### Crystals of space group R3 that contain oxygen: minimum optical phonon frequency, electronic permittivity, volume per atom and lattice parameter c

The table below lists the minimum optical phonon frequency, electronic permittivity, volume per atom and lattice parameter c of 8 crystals of space group R3 that contain oxygen, calculated with r2SCAN in the unnamed code.

```
crystal    min. optical phonon at Γ (cm⁻¹)  electronic relative permittivity  volume per atom (Å³)   c (Å)
AlIn3O6                              138.3                             4.131                 11.52  14.071
HfZn2SnO6                            115.7                             4.304                 11.41  14.207
ScIn3O6                              136.4                             4.362                 12.49  14.522
Cd2SiGeO6                            117.8                             3.991                 10.83  15.006
MgHfAl2O6                            200.4                             3.522                  9.70  13.268
YIn3O6                               133.7                             4.247                 13.20  14.729
Sc2AlInO6                            171.0                             4.095                 11.08  14.001
ZnIn2SnO6                            113.3                             4.367                 12.05  14.326
```

Looking at the electronic permittivity, MgHfAl2O6 is at the low end of the table with 3.522 and ZnIn2SnO6 at the high end with 4.367. Crystals with a higher electronic permittivity mostly have a larger volume per atom as well. ZnIn2SnO6 and YIn3O6 go against this: ZnIn2SnO6 has an electronic permittivity of 4.367 and YIn3O6 one of 4.247, but the volume per atom is 12.05 Å³ for ZnIn2SnO6 and 13.20 Å³ for YIn3O6, so that of ZnIn2SnO6 is smaller. Splitting the table helps here: 3 crystals contain aluminium, with a mean electronic permittivity of 3.916, against 4.254 for the others. Calculations of this type leave open whether every one of these crystals can be made, and some have only ever existed on paper.